**Maximum zone-centre phonon frequency without LO shift, band gap and lattice parameter a across crystals of space group Pmmm that contain silicon**

The table below lists the maximum zone-centre phonon frequency without LO shift, band gap and lattice parameter a of 10 crystals of space group Pmmm that contain silicon, all calculated with r2SCAN in the unnamed plane-wave code.

| crystal | max. phonon at Γ, no LO shift (cm⁻¹) | band gap (eV) | a (Å) |
|---|---|---|---|
| SiGe2SnO8 | 917.89 | 2.5 | 2.906 |
| Ta2SiGe | 360.22 | 0.0 | 3.565 |
| HfVSi2 | 394.82 | 0.0 | 3.580 |
| TiVSi2 | 443.40 | 0.0 | 3.433 |
| SiGe2PbO8 | 895.22 | 1.1 | 2.936 |
| HfSiGe2O8 | 931.84 | 2.2 | 2.906 |
| Ti3VSi2Ge2 | 368.72 | 0.0 | 3.579 |
| Zr2SiGe | 322.64 | 0.0 | 3.795 |
| Si3GeO8 | 945.65 | 4.9 | 2.719 |
| SiGeO4 | 928.88 | 3.9 | 2.770 |

Going up in lattice parameter a, the maximum zone-centre phonon frequency without LO shift mostly goes down: a larger lattice parameter a tends to come with a lower maximum zone-centre phonon frequency without LO shift. It doesn't hold for HfVSi2 and Ta2SiGe. With 3.580 Å against 3.565 Å, HfVSi2 has the larger lattice parameter a of the two, yet its maximum zone-centre phonon frequency without LO shift (394.82 cm⁻¹) is higher than that of Ta2SiGe (360.22 cm⁻¹).

Of all the crystals listed, Si3GeO8 has the highest maximum zone-centre phonon frequency without LO shift and Zr2SiGe the lowest maximum zone-centre phonon frequency without LO shift: 945.65 cm⁻¹ and 322.64 cm⁻¹, respectively. The mean maximum zone-centre phonon frequency without LO shift is 923.90 cm⁻¹ among the 5 crystals that contain oxygen and 377.96 cm⁻¹ among the remaining ones.